### Calculated transverse speed of sound, minimum optical phonon frequency and bulk modulus of crystals that contain niobium

The calculations cover 10 crystals that contain niobium. They were run with PET-MAD-S 1.6 in UPET. The table collects the resulting transverse speed of sound, minimum optical phonon frequency and bulk modulus. Note the difference in origin: the mean atomic mass is set by the formula, while the other values are calculated.

```
crystal     structure  transverse speed of sound (km/s)  min. optical phonon at Γ (cm⁻¹)  mean atomic mass (u)  bulk modulus (GPa)
Ta2NbWC4          R3m                               3.3                             65.1                  85.8               280.1
ZrNbC2         P4/mmm                               4.9                            192.9                  52.0               248.4
Ta3NbC2          P3m1                               2.9                             51.8                 110.0               240.0
ZrHfNbN3         Imm2                               3.2                             40.5                  67.4               230.9
Nb2RuMo        P4/mmm                               2.9                            118.4                  95.7               177.8
TiNbMo2Si4       Pmm2                               3.5                            105.3                  55.6               166.9
TaNb3AsP3          Cm                               3.5                            133.0                  78.4               166.1
TiNb2Si2       P4/mbm                               4.3                            156.2                  58.0               159.3
NbMo             Cmme                               2.5                             86.4                  94.4               146.8
NbGe2          I4/mmm                               4.0                            147.3                  79.4               133.8
```

Crystals with a higher transverse speed of sound mostly have a lower mean atomic mass. This is a tendency, not a strict rule. One exception is NbGe2 against ZrHfNbN3. NbGe2 has the higher transverse speed of sound (4.0 km/s against 3.2 km/s). Yet its mean atomic mass is higher: 79.4 u against 67.4 u.